**Data set: change in volume per atom and distance to the site's neighbours of point defects in crystals that contain fluorine**

Each row holds one of 14 point defects in crystals that contain fluorine, with its change in volume per atom and distance to the site's neighbours as calculated by PBE in Quantum ESPRESSO.

```
crystal,crystal structure,defect,change in volume (%),mean distance to neighbours (Å)
BaF2,fluorite,12.5% Cs,3.268,2.94
CaAlF5,C2/c,"Ge-doped, cell of 28 atoms",3.746,2.01
CdF2,fluorite,"Bi-doped, cell of 24 atoms",4.397,2.37
CsAgF3,I4/mcm,16.7% Cl,14.579,2.41
KNiF3,cubic perovskite,"Co-doped, cell of 30 atoms",0.545,2.03
AlF3,Cmcm,"Sn-doped, cell of 24 atoms",6.186,2.14
K2PtF6,P-3m1,"Rb-doped, cell of 54 atoms",1.065,3.01
KAuF4,I4/mcm,"O-doped, cell of 24 atoms",0.398,1.90
Na3Ag2F5,Immm,20% O,-3.613,2.37
CaF2,fluorite,"Y-doped, cell of 24 atoms",1.669,2.36
KNaTiF6,F-43m,"Cs-doped, cell of 36 atoms",2.456,3.10
Pb2PF,R-3m,12.5% S,0.365,2.96
InHF2,P4/mmm,"Ti-doped, cell of 32 atoms",1.604,1.86
CdPtF6,R-3,"In-doped, cell of 32 atoms",1.638,2.13
```

In these data, the change in volume per atom does not follow the distance to the site's neighbours in any clear way. Ti-doped InHF2 shows the smallest distance to the site's neighbours (1.86 Å), while Cs-doped KNaTiF6 shows the largest (3.10 Å). The distance to the site's neighbours hardly separates CsAgF3 with 16.7% Cl (2.41 Å) from Na3Ag2F5 with 20% O (2.37 Å), yet their changes in volume per atom differ clearly, at 14.579 % and −3.613 %.